**Basal-plane product of resistivity and mean free path and Poisson's ratio of crystals that contain aluminium**

We ran PBEsol calculations in VASP 6.6.1 for 7 crystals that contain aluminium. The table shows the resulting basal-plane product of resistivity and mean free path and Poisson's ratio. The mean atomic mass does not come from the calculations. You can get it from the formula alone.

\begin{tabular}{lrrrr}
\hline
crystal & structure & basal-plane product of resistivity and mean free path (×10⁻¹⁶ Ω m²) & mean atomic mass (u) & Poisson's ratio \\
\hline
AlNiPt & I4mm & 9.687 & 93.58 & 0.340 \\
Al2Ir & P4/mmm & 10.311 & 82.06 & 0.286 \\
NbAlRh2 & P4/mmm & 8.231 & 81.43 & 0.287 \\
AlCoAg & I4mm & 11.506 & 64.59 & 0.311 \\
Al4Pt & I4/mmm & 7.745 & 60.60 & 0.304 \\
Al4CuMo & I4/mmm & 28.181 & 44.57 & 0.235 \\
TiAl3 & I4/mmm & 14.195 & 32.20 & 0.176 \\
\hline
\end{tabular}

Of all crystals in the table, AlNiPt has the highest Poisson's ratio (0.340). TiAl3 has the lowest Poisson's ratio (0.176). Compare the Poisson's ratio and mean atomic mass columns. Mostly, where the Poisson's ratio is higher, the mean atomic mass is higher too. The trend is not strict. For AlCoAg the Poisson's ratio is 0.311, for Al2Ir it is 0.286. So AlCoAg has the higher Poisson's ratio. But the mean atomic mass of AlCoAg (64.59 u) is lower than that of Al2Ir (82.06 u).